### Table of lattice parameter a and density for crystals of the CsCl type

For 7 crystals of the CsCl type, the table gives the lattice parameter a and density as calculated with PBEsol+D4. The calculations were run in the unnamed code. No calculation is involved in the mean atomic mass, which is obtained from the formula.

```
crystal  mean atomic mass (u)   a (Å)  density (g/cm³)
PbTe                      167  3.8756             9.55
TiPd                       77  3.1216             8.42
LaSe                      109  3.6243             7.60
TiCo                       53  2.9264             7.08
TiNi                       53  2.9582             6.84
AlNi                       43  2.8440             6.19
CsI                       130  4.4545             4.88
```

As a general tendency, the lattice parameter a and the mean atomic mass rise together: crystals whose lattice parameter a is larger usually have a higher mean atomic mass. PbTe and CsI are one counterexample. The lattice parameter a of CsI (4.4545 Å) is larger than that of PbTe (3.8756 Å), but the mean atomic mass of CsI (130 u) is lower than that of PbTe (167 u).